## The mean nearest-neighbour distance, surface energy and net spin moment per atom of films that contain cobalt

This section records the mean nearest-neighbour distance, surface energy and net spin moment per atom calculated for 7 films that contain cobalt. All values came from PBEsol calculations carried out in GPAW.

| crystal | crystal structure | film | mean nearest-neighbour distance (Å) | surface energy (J/m²) | net moment per atom (μB) |
|---|---|---|---|---|---|
| Al2CoAg(110) | P4mm | 9.0 Å | 2.473 | 1.247 | 0.10 |
| CoAg(11-20) | R-3m | 5.3 Å | 2.437 | 1.471 | 0.90 |
| Al2Co(11-20) | P-3m1 | 4.1 Å | 2.377 | 1.770 | 0.32 |
| CoPd(11-20) | WC type | 4.0 Å | 2.392 | 2.196 | 1.15 |
| CoMoSi(110) | half-Heusler | 5.8 Å | 2.312 | 2.282 | 0.00 |
| CoPt(110) | P4/mmm | 7.5 Å | 2.539 | 2.571 | 1.15 |
| CoRuSi2(100) | P2_1 | 9.1 Å | 2.307 | 2.668 | 0.00 |

On the whole, where the net spin moment per atom was larger, the mean nearest-neighbour distance was larger too. This tendency did not hold for CoPd(11-20) and Al2CoAg(110). Although CoPd(11-20) had the larger net spin moment per atom (1.15 μB against 0.10 μB), its mean nearest-neighbour distance of 2.392 Å was smaller than the 2.473 Å of Al2CoAg(110).